Below are the distance to the site's neighbours and density of states near the Fermi level of 6 point defects in crystals that contain tantalum. None of these values is measured: each was calculated with PBEsol, using VASP 6.6.1.

| crystal | crystal structure | defect | mean distance to neighbours (Å) | DOS within 0.4 eV of the Fermi level (states/eV per atom) |
|---|---|---|---|---|
| TiTaSi2 | P-6m2 | 25% Zr | 2.830 | 0.516 |
| Ta3Al5 | P4/mmm | 10% Si | 2.819 | 0.464 |
| TaW | Cmmm | 6.25% Fe | 2.742 | 0.680 |
| TiTaSi4 | F222 | 25% Sc | 2.707 | 0.276 |
| TaIrSi | Pnma | 12.5% Ga | 2.606 | 0.354 |
| Hf2Ta3C5 | R-3m | P-doped, cell of 30 atoms | 2.437 | 0.266 |

- The distance to the site's neighbours and the density of states near the Fermi level broadly move together. A crystal with a larger distance to the site's neighbours will usually have a higher density of states near the Fermi level, though not always.
- TiTaSi2 with 25% Zr and TaW with 6.25% Fe go against this tendency. The distance to the site's neighbours is larger for TiTaSi2 with 25% Zr (2.830 Å) than for TaW with 6.25% Fe (2.742 Å), whereas the density of states near the Fermi level of TiTaSi2 with 25% Zr, 0.516 states/eV per atom, is lower than that of TaW with 6.25% Fe, 0.680 states/eV per atom.
- The distance to the site's neighbours ranges from 2.437 Å for P-doped Hf2Ta3C5 to 2.830 Å for TiTaSi2 with 25% Zr.